Density of states near the Fermi level and lattice parameter a for crystals of space group Imm2 that contain phosphorus

The calculations covered 13 crystals of space group Imm2 that contain phosphorus. They were done in VASP 6.6.1 with PBE. The table records the density of states near the Fermi level and lattice parameter a for each.

```
crystal    DOS within 0.2 eV of the Fermi level (states/eV per atom)  a (Å)
Ga5Bi3P2                                                        0.08   4.26
Ga3Bi2P                                                         0.09   4.31
Ta2AsP                                                          0.14   3.38
TaNbP2                                                          0.18   3.32
HfMoP2                                                          0.20   3.26
Al3SbPN                                                         0.21   3.67
Ga3SbPN                                                         0.22   3.73
In3SbPN                                                         0.25   4.04
AlGaSbP3                                                        0.32   3.97
TaNbMo2P4                                                       0.49   3.28
VMoP2                                                           0.54   3.19
VCrP2                                                           0.62   3.07
TiVP2                                                           0.92   3.19
```

Of all the crystals, TiVP2 reached the highest density of states near the Fermi level: 0.92 states/eV per atom. Ga5Bi3P2 had the lowest density of states near the Fermi level: 0.08 states/eV per atom. We saw a tendency in the table. Where the density of states near the Fermi level was higher, the lattice parameter a was mostly smaller.

Compare In3SbPN with Ta2AsP. The density of states near the Fermi level of In3SbPN was 0.25 states/eV per atom, that of Ta2AsP was 0.14 states/eV per atom. The lattice parameter a came to 4.04 Å and 3.38 Å. So the lattice parameter a of In3SbPN was larger, against the tendency. In Al3SbPN 0.21 states/eV per atom, Ga3SbPN 0.22 states/eV per atom, In3SbPN 0.25 states/eV per atom, one element moved down its group. The density of states near the Fermi level rose without a break. Among the crystals that contain vanadium, 3 in all, the density of states near the Fermi level averaged 0.69 states/eV per atom. The remaining crystals averaged 0.22 states/eV per atom.